The bulk modulus and mean nearest-neighbour distance in this table belong to 15 crystals that contain mercury and result from calculations with PET-MAD-S 1.6 in UPET.

| crystal | bulk modulus (GPa) | mean nearest-neighbour distance (Å) |
|---|---|---|
| SrHgF3 (R3c) | 47.6 | 2.4308 |
| MgZnCdHgSe4 (Aem2) | 50.4 | 2.5282 |
| Zn2HgTe2Se (Imm2) | 47.3 | 2.6047 |
| Zn3HgTe3Se (Cm) | 46.8 | 2.5938 |
| Zn2Cd2HgS5 (Cm) | 64.1 | 2.4172 |
| Cd3Hg2SeS4 (R3m) | 56.2 | 2.5661 |
| BeCd2HgTe4 (Pm) | 41.5 | 2.6432 |
| Hg4PTe2Br (Pmm2) | 30.8 | 2.6214 |
| HgSe (wurtzite) | 46.8 | 2.6824 |
| HgCdTe2 (Pmn2_1) | 38.8 | 2.8366 |
| Hg5TeS4 (I-4m2) | 50.5 | 2.6041 |
| CsHgCl3 (cubic perovskite) | 31.4 | 2.8843 |
| Li3Hg (Fm-3m) | 27.6 | 2.8121 |
| CdHgTeSe (P3m1) | 41.8 | 2.7220 |
| MgCd2HgSe4 (Cm) | 47.4 | 2.6170 |

Zn2Cd2HgS5 has the highest bulk modulus in the table, 64.1 GPa, and Li3Hg has the lowest, 27.6 GPa. The bulk modulus and the mean nearest-neighbour distance mostly move in opposite directions: where the bulk modulus is higher, the mean nearest-neighbour distance is usually smaller. The tendency breaks for CdHgTeSe and Hg4PTe2Br. With 41.8 GPa against 30.8 GPa, the bulk modulus of CdHgTeSe is higher, yet its mean nearest-neighbour distance (2.7220 Å) is larger than that of Hg4PTe2Br (2.6214 Å).